Table of mean nearest-neighbour distance, density and density of states near the Fermi level for crystals of space group Cmmm

I calculated the mean nearest-neighbour distance, density and density of states near the Fermi level of 10 crystals of space group Cmmm with vdW-DF-C09, using SIESTA 5.4.2, and the table lists the results. Of the quantities listed, only the mean atomic mass is not a calculated value, because it is given by the formula.

| crystal | mean nearest-neighbour distance (Å) | mean atomic mass (u) | density (g/cm³) | DOS within 0.2 eV of the Fermi level (states/eV per atom) |
|---|---|---|---|---|
| CuRu | 2.56 | 82 | 10.616 | 1.290 |
| CuIr | 2.57 | 128 | 16.020 | 1.067 |
| HfMo3N4 | 2.17 | 65 | 10.442 | 0.674 |
| RuSO | 2.08 | 50 | 6.124 | 0.638 |
| TiNbGe2 | 2.61 | 72 | 7.291 | 0.523 |
| TaSO | 2.17 | 76 | 8.382 | 0.487 |
| HfTiGe2 | 2.65 | 93 | 8.952 | 0.464 |
| ZrTiGe2 | 2.65 | 71 | 6.790 | 0.454 |
| HfTi3N4 | 2.14 | 47 | 7.863 | 0.407 |
| Al4CuRh | 2.54 | 46 | 4.551 | 0.403 |

No crystal here exceeds the density of states near the Fermi level of CuRu, which is 1.290 states/eV per atom, and none falls below that of Al4CuRh, which is 0.403 states/eV per atom. A higher density of states near the Fermi level mostly goes with a higher density in this table. RuSO has a higher density of states near the Fermi level than HfTiGe2 (0.638 states/eV per atom against 0.464 states/eV per atom), yet its density is lower: 6.124 g/cm³ against 8.952 g/cm³. Taking only the 3 crystals that contain copper, I get a mean density of states near the Fermi level of 0.920 states/eV per atom. For the rest the mean is 0.521 states/eV per atom.